Here we have 8 crystals of three elements, and for each one the table lists the density, bulk modulus and volume per atom, which we calculated with MACE-MPA-0 in MACE.

| crystal | structure | density (g/cm³) | bulk modulus (GPa) | volume per atom (Å³) |
|---|---|---|---|---|
| Co2NiGe | Heusler | 9.15 | 225 | 11.30 |
| Hf3CN | R32 | 12.98 | 221 | 14.37 |
| TiTaAl2 | P4/mmm | 7.14 | 152 | 16.45 |
| NiPdGe | Amm2 | 9.44 | 152 | 13.94 |
| Ta3RhO8 | P2/m | 8.87 | 112 | 12.08 |
| Si4Ge7Sn | Cm | 4.39 | 73 | 23.29 |
| AlNO4 | I-4 | 2.56 | 66 | 11.34 |
| Eu3In4Pd4 | I-43m | 7.93 | 63 | 25.53 |

So density and bulk modulus tend to rise together, and a higher density generally means a higher bulk modulus. If you compare Eu3In4Pd4 with Si4Ge7Sn, it goes against the trend. Eu3In4Pd4 has the higher density (7.93 g/cm³ against 4.39 g/cm³), and still its bulk modulus (63 GPa) is lower than that of Si4Ge7Sn (73 GPa).